Here you find 6 crystals with the zinc-blende structure with their Debye temperature, lattice parameter a, maximum zone-centre phonon frequency without LO shift and Young's modulus, all calculated with rev-vdW-DF2 using CP2K.

\begin{tabular}{lrrrr}
\hline
crystal & elastic Debye temperature (K) & a (Å) & max. phonon at Γ, no LO shift (cm⁻¹) & Young's modulus (GPa) \\
\hline
BAs & 668.92 & 4.8100 & 677.8 & 282.54 \\
SiGe & 449.72 & 5.6042 & 396.4 & 132.22 \\
AlAs & 386.15 & 5.7280 & 349.8 & 100.85 \\
SiSn & 315.14 & 6.0828 & 333.1 & 89.65 \\
GaAs & 314.70 & 5.7541 & 241.3 & 94.00 \\
InAs & 226.07 & 6.1894 & 202.7 & 60.97 \\
\hline
\end{tabular}

Of all entries, BAs has the highest Debye temperature, at 668.92 K, and InAs the lowest, at 226.07 K. Sorted by Debye temperature, the crystals stand in exactly the same order as sorted by maximum zone-centre phonon frequency without LO shift, without exception.